Calculated values of longitudinal speed of sound, Poisson's ratio, density and bulk modulus follow for 10 crystals that contain indium. Method: PET-OMAD-S. Program: UPET 0.3.1.

| crystal | longitudinal speed of sound (km/s) | Poisson's ratio | density (g/cm³) | bulk modulus (GPa) |
|---|---|---|---|---|
| Sc3InN4 (Cmmm) | 8.148 | 0.2347 | 5.52 | 197.16 |
| InBP2 (P-4m2) | 6.258 | 0.2678 | 4.44 | 99.82 |
| K3NaIn4Te8 (P422) | 2.494 | 0.2714 | 5.18 | 18.75 |
| AlIn4As3P2 (C2) | 4.460 | 0.2962 | 4.96 | 60.58 |
| Ga3InBiSb2P (Cm) | 3.669 | 0.2992 | 5.92 | 49.28 |
| In3Sb2P (Imm2) | 3.701 | 0.3045 | 5.49 | 47.06 |
| In4B2Sb3P3 (P3m1) | 4.354 | 0.3117 | 5.40 | 65.07 |
| In2BSb3 (I-4m2) | 3.781 | 0.3208 | 5.94 | 54.90 |
| Ga3InBi3P (R3m) | 3.162 | 0.3256 | 6.84 | 44.80 |
| In4AsN3 (P-43m) | 4.722 | 0.3480 | 6.55 | 100.72 |

- Crystals with a higher Poisson's ratio mostly have a higher density as well.
- Compare AlIn4As3P2 and Sc3InN4. Poisson's ratio: 0.2962 and 0.2347. Density: 4.96 g/cm³ and 5.52 g/cm³. So AlIn4As3P2 has the higher Poisson's ratio but the lower density.
- Compare also In4B2Sb3P3 with Ga3InBiSb2P. The Poisson's ratio is higher for In4B2Sb3P3 (0.3117) than for Ga3InBiSb2P (0.2992). The density does not follow. It is lower for In4B2Sb3P3 (5.40 g/cm³) than for Ga3InBiSb2P (5.92 g/cm³).
- The density ranges from 4.44 g/cm³ for InBP2 to 6.84 g/cm³ for Ga3InBi3P.